# Calculated longitudinal speed of sound, minimum optical phonon frequency, shear modulus and transverse speed of sound of crystals of space group Cm that contain antimony

The table below gives the longitudinal speed of sound, minimum optical phonon frequency, shear modulus and transverse speed of sound of 8 crystals of space group Cm that contain antimony, as calculated with PBEsol in the unnamed code.

```
crystal      longitudinal speed of sound (km/s)  min. optical phonon at Γ (cm⁻¹)  shear modulus (GPa)  transverse speed of sound (km/s)
AlIn4Sb5                                   3.68                            36.45                   22                               2.0
Ga2In2Sb3As                                3.87                            35.95                   26                               2.1
Al2Ga3InSb6                                4.11                            39.88                   28                               2.3
In4SbP3                                    4.35                            37.59                   28                               2.3
AlGa3Sb3As                                 4.34                            43.53                   32                               2.5
AlGa3Sb2As2                                4.57                            47.01                   35                               2.6
Al3SbAsP                                   5.76                            73.52                   37                               3.2
Al2BSb2As                                  5.27                            67.07                   42                               3.0
```

Where the transverse speed of sound is higher, the shear modulus is mostly higher too. Against this tendency, Al3SbAsP has a higher transverse speed of sound than Al2BSb2As (3.2 km/s against 3.0 km/s) and still a lower shear modulus (37 GPa against 42 GPa). For the 4 crystals that contain indium, the mean shear modulus is 26 GPa. For the remaining ones, it is 36 GPa. The highest shear modulus in the table is found for Al2BSb2As (42 GPa), and the lowest for AlIn4Sb5 (22 GPa). It should be kept in mind that these calculations do not establish whether every crystal listed can be made. Some are known only on paper.